The following table holds calculated values of the volume per atom and band gap for 9 crystals of space group P6_3/mmc. The calculations were done with LDA in ABINIT. The mean atomic mass in the table was not calculated but follows from the formula of each crystal.

| crystal | mean atomic mass (u) | volume per atom (Å³) | band gap (eV) |
|---|---|---|---|
| BaAgBi | 151 | 30.883 | 0.0 |
| BaAgSb | 122 | 29.399 | 0.0 |
| BaAgAs | 107 | 25.928 | 0.0 |
| KZnAs | 60 | 24.415 | 0.5 |
| Si | 28 | 19.602 | 0.3 |
| Ti3Al | 43 | 15.585 | 0.0 |
| Li3P | 13 | 13.695 | 0.5 |
| ScN | 29 | 12.802 | 0.3 |
| TiC | 30 | 11.554 | 0.0 |

The volume per atom and the mean atomic mass broadly rise together: the crystals with a larger volume per atom mostly have a higher mean atomic mass. This does not hold for Si and TiC. The volume per atom of Si is larger (19.602 Å³ against 11.554 Å³), but its mean atomic mass is lower, at 28 u against 30 u. The volume per atom is largest for BaAgBi (30.883 Å³) and smallest for TiC (11.554 Å³).